# Table of crystals of two elements with Fermi velocity and density of states near the Fermi level

The following table holds Fermi velocity and density of states near the Fermi level of 18 crystals of two elements, as computed with AM05 in SIESTA 5.4.2. The structures come from an earlier relaxation with PBE, a different method from the one used here. The mean atomic mass is not a calculated result. It follows directly from the formula.

```
crystal               mean atomic mass (u)  mean Fermi velocity (×10⁵ m/s)  DOS within 0.2 eV of the Fermi level (states/eV per atom)
HfN (rock salt)                         96                            11.1                                                        0.3
Al2Pd (antifluorite)                    53                            10.6                                                        0.4
InSn (C2/m)                            117                            10.2                                                        0.5
TaAs2 (I4/mmm)                         110                             8.9                                                        0.5
GePb (zinc blende)                     140                             7.7                                                        0.2
LaPd3 (Cu3Au type)                     115                             7.6                                                        0.2
TaMo2 (Fmmm)                           124                             7.3                                                        0.5
LuAu (CsCl type)                       186                             7.1                                                        0.5
WMo2 (I4/mmm)                          125                             7.0                                                        0.6
HfN (NiAs type)                         96                             6.7                                                        0.3
MnGa (P4/mmm)                           62                             4.9                                                        0.5
TiMo2 (I4/mmm)                          80                             4.7                                                        0.8
TaNi2 (I4/mmm)                          99                             4.0                                                        0.4
ScPt3 (Cu3Au type)                     158                             3.8                                                        0.7
FePd (R-3m)                             81                             3.6                                                        1.0
NiRu (P4/mmm)                           80                             3.5                                                        1.4
FeNi2 (I4/mmm)                          58                             3.5                                                        0.9
Ni3Pd (Cu3Au type)                      71                             2.5                                                        1.8
```

For the 4 entries that contain nickel, the mean density of states near the Fermi level comes to 1.1 states/eV per atom. The other entries give 0.5 states/eV per atom. The table shows the density of states near the Fermi level mostly running against the Fermi velocity: higher Fermi velocity, lower density of states near the Fermi level.

Not every pair follows the pattern. For InSn and HfN (NiAs type), the Fermi velocities are 10.2 ×10⁵ m/s and 6.7 ×10⁵ m/s, so InSn has the higher Fermi velocity, yet the densities of states near the Fermi level are 0.5 states/eV per atom and 0.3 states/eV per atom, and the density of states near the Fermi level of InSn is the higher one. Likewise, the comparison of Al2Pd with LaPd3 runs against the tendency. Al2Pd has the higher Fermi velocity, 10.6 ×10⁵ m/s compared with 7.6 ×10⁵ m/s, but its density of states near the Fermi level of 0.4 states/eV per atom is higher than the 0.2 states/eV per atom we compute for LaPd3.